Table of outward shift of the neighbours, maximum shift of a host atom and maximum gap near the Fermi level for point defects in crystals that contain gallium

This table collects calculated outward shift of the neighbours, maximum shift of a host atom and maximum gap near the Fermi level for 6 point defects in crystals that contain gallium. All values come from r2SCAN calculations carried out in the unnamed plane-wave code.

```
crystal     crystal structure                                            defect  mean outward shift of neighbours (Å)  max. shift of a host atom (Å)  max. gap near the Fermi level (eV)
Ga6SbAsP4                C222  As-on-P antisite (site 2 of 2), cell of 48 atoms                                   0.1                            0.1                               1.161
Sc2AlGaN4                 I-4                      Al vacancy, cell of 31 atoms                                   0.5                            0.5                               2.259
Li3AlGa2O6                 Cm         O vacancy (site 2 of 4), cell of 35 atoms                                   0.1                            0.4                               2.119
Ba2NbGaO6              P4/mmm                      Ba vacancy, cell of 29 atoms                                   0.0                            0.1                               1.067
AlGaInSb3                  Cm                      Ga vacancy, cell of 35 atoms                                  -0.2                            0.4                               0.651
Mg2Al3GaO8                 Cm        Al vacancy (4-fold site), cell of 55 atoms                                   0.3                            0.3                               4.686
```

On the whole, the outward shift of the neighbours is larger where the maximum gap near the Fermi level is larger. The tendency does not hold for the Al vacancy in Mg2Al3GaO8 and the Al vacancy in Sc2AlGaN4. With a maximum gap near the Fermi level of 4.686 eV, the Al vacancy in Mg2Al3GaO8 exceeds the Al vacancy in Sc2AlGaN4 (2.259 eV), while its outward shift of the neighbours of 0.3 Å is smaller than the 0.5 Å of the Al vacancy in Sc2AlGaN4. A mean maximum gap near the Fermi level of 2.624 eV is found for the 3 crystals that contain oxygen, and one of 1.357 eV for the remainder. The maximum gap near the Fermi level is largest for the Al vacancy in Mg2Al3GaO8 and smallest for the Ga vacancy in AlGaInSb3, the two values being 4.686 eV and 0.651 eV.